### Results: entropy at 298 K, elastic constant C13, Young's modulus and transverse speed of sound for crystals that contain zirconium

I used UPET 0.3.1 with PET-OMAD-S to calculate the entropy at 298 K, elastic constant C13, Young's modulus and transverse speed of sound of the 6 crystals that contain zirconium in this table.

```
crystal            entropy at 298 K (J/(K·mol of atoms))  C13 (GPa)  Young's modulus (GPa)  transverse speed of sound (km/s)
ZrPd2Si2 (I4/mmm)                                  29.21     137.89                    160                             2.777
ZrSiO (P4/nmm)                                     21.01      76.59                    274                             4.373
ZrHf2C3 (I4/mmm)                                   20.25      83.08                    369                             3.736
ZrTiO4 (I4_1/amd)                                  19.05     131.96                    151                             3.449
ZrBeSi (P6_3/mmc)                                  18.48      60.75                    272                             4.850
ZrH2 (I4/mmm)                                      11.71     112.08                     64                             1.982
```

ZrBeSi has the highest transverse speed of sound in the table, 4.850 km/s, and ZrH2 has the lowest transverse speed of sound, 1.982 km/s. Sorting by transverse speed of sound roughly reverses the order by elastic constant C13, since higher transverse speeds of sound tend to come with lower elastic constants C13. One pair that does not fit is ZrPd2Si2 (transverse speed of sound 2.777 km/s, elastic constant C13 137.89 GPa) and ZrH2 (transverse speed of sound 1.982 km/s, elastic constant C13 112.08 GPa). The transverse speed of sound of ZrPd2Si2 is higher, and still its elastic constant C13 is higher. Mean transverse speed of sound: 4.000 km/s for the 3 crystals that contain silicon, 3.056 km/s for the others.